## Table of minimum direct gap and electron affinity for films that contain indium

Calculations with PBE in GPAW 26.7.0 gave the minimum direct gap and electron affinity shown here for 12 films that contain indium. The calculations used structures previously relaxed with r2SCAN.

```
crystal           crystal structure    film  minimum direct gap (eV)  electron affinity (eV)
InN(10-10)                 wurtzite  12.4 Å                      0.3                    4.83
AlInSbP(11-20)                  R3m   6.4 Å                      0.6                    4.63
CuInS2(110)                   I-42d   9.7 Å                      0.7                    4.42
InAs(001)                      Pa-3  11.1 Å                      0.4                    4.37
InAlN2(010)                  Pna2_1  10.0 Å                      1.3                    4.19
In2SbP(11-20)                  P3m1   6.7 Å                      1.1                    4.16
InSb(10-10)                wurtzite  15.9 Å                      0.4                    4.14
In3AsPN(010)                     Cm   8.1 Å                      1.0                    4.13
AlGaInAs3(11-20)               P3m1   8.2 Å                      1.4                    3.78
AlInP2(100)                  Pmn2_1   4.0 Å                      2.3                    3.51
InP(11-20)                 wurtzite   4.2 Å                      2.1                    3.40
InCl(001)                      Cmcm  11.2 Å                      1.9                    3.28
```

The largest electron affinity in the table belongs to InN(10-10) (4.83 eV), the smallest electron affinity to InCl(001) (3.28 eV). Where the electron affinity is larger, the minimum direct gap is mostly smaller. Against the trend, CuInS2(110), although its electron affinity (4.42 eV) is larger than that of InSb(10-10) (4.14 eV), has a minimum direct gap of 0.7 eV, which is larger than the 0.4 eV of InSb(10-10). InAlN2(010) and InSb(10-10) have nearly the same electron affinity (4.19 eV and 4.14 eV), but their minimum direct gap differs clearly: 1.3 eV and 0.4 eV.